Comparing maximum shift of a host atom, maximum gap near the Fermi level and defect formation energy in point defects in crystals that contain silicon

The table below lists the maximum shift of a host atom, maximum gap near the Fermi level and defect formation energy of 9 point defects in crystals that contain silicon. All values were calculated with PBEsol in VASP.

```
crystal     crystal structure                                                                     defect  max. shift of a host atom (Å)  max. gap near the Fermi level (eV)  defect formation energy (eV)
Ge2SiN4                 I-42d                                        Ge-on-Si antisite, cell of 28 atoms                           0.09                               2.514                          2.48
Zn3SiGe2N6               C2/m                                 Zn vacancy (site 1 of 2), cell of 35 atoms                           0.16                               1.465                          2.08
Si3GeO8                    C2                                          Li interstitial, cell of 25 atoms                           0.23                               3.992                         −0.06
Si2GeSn3N8                 Pm                          Si-on-Sn antisite (site 1 of 3), cell of 28 atoms                           0.32                               1.430                         −3.16
ZnSiO3                    R32                                        Si-on-Zn antisite, cell of 40 atoms                           0.42                               2.034                          1.77
Si3Sn3N8                   Pm                                          Xe interstitial, cell of 29 atoms                           0.46                               1.333                          3.45
Si3Ge3N8                   C2                                          Cu interstitial, cell of 29 atoms                           0.60                               1.619                          6.19
SiO2                     Pnnm  O interstitial, +0.8% biaxial strain in the (100) plane, cell of 25 atoms                           0.80                               5.121                          5.06
TiSiO4                   C2/m                                 O vacancy (next to 3 Si), cell of 35 atoms                           1.12                               2.754                          3.83
```

The maximum shift of a host atom spans a range from 0.09 Å for the Ge-on-Si antisite in Ge2SiN4 up to 1.12 Å for the O vacancy in TiSiO4. These are the smallest and largest values in the table. In this table, a higher defect formation energy mostly comes with a larger maximum shift of a host atom. We should read this as a tendency, since not every pair of crystals follows it. One exception is given by the Ge-on-Si antisite in Ge2SiN4 and the Si-on-Sn antisite in Si2GeSn3N8, with values of defect formation energy of 2.48 eV and −3.16 eV and values of maximum shift of a host atom of 0.09 Å and 0.32 Å. Here the crystal with the higher defect formation energy, the Ge-on-Si antisite in Ge2SiN4, has the smaller maximum shift of a host atom. Taking the mean maximum shift of a host atom over the 5 crystals that contain germanium gives 0.28 Å. For the remaining crystals, the mean is 0.70 Å.

The defects here are neutral, and their energies are given for atoms exchanged with the pure elements.